The following table collects the band gap and surface energy for 10 films with (110) faces. Every entry comes from a calculation with PBEsol in the unnamed plane-wave code.

| crystal | crystal structure | film | band gap (eV) | surface energy (J/m²) |
|---|---|---|---|---|
| SrCl2(110) | fluorite | 22.0 Å | 4.68 | 0.30 |
| SiO2(110) | rutile | 14.8 Å | 3.89 | 1.36 |
| Ca3CdO4(110) | P4/mmm | 4.8 Å | 1.90 | 0.69 |
| CuI(110) | zinc blende | 14.8 Å | 1.49 | 0.16 |
| Ba3ZnN2O(110) | P4/mmm | 11.5 Å | 0.36 | 0.37 |
| GaP(110) | zinc blende | 5.8 Å | 0.30 | 0.94 |
| Ni3Sn2Bi2(110) | C2/m | 3.9 Å | 0.00 | 0.89 |
| V(110) | bcc | 10.5 Å | 0.00 | 2.69 |
| Al2CoIr(110) | Heusler | 8.3 Å | 0.00 | 2.25 |
| Zr2CN(110) | P4/mmm | 13.8 Å | 0.00 | 1.67 |

Here the two properties run against each other: where the surface energy is higher, the band gap is usually smaller. Compare SiO2(110) and Ba3ZnN2O(110). SiO2(110) has the higher surface energy, 1.36 J/m² against 0.37 J/m². But its band gap, 3.89 eV, is larger than the 0.36 eV of Ba3ZnN2O(110).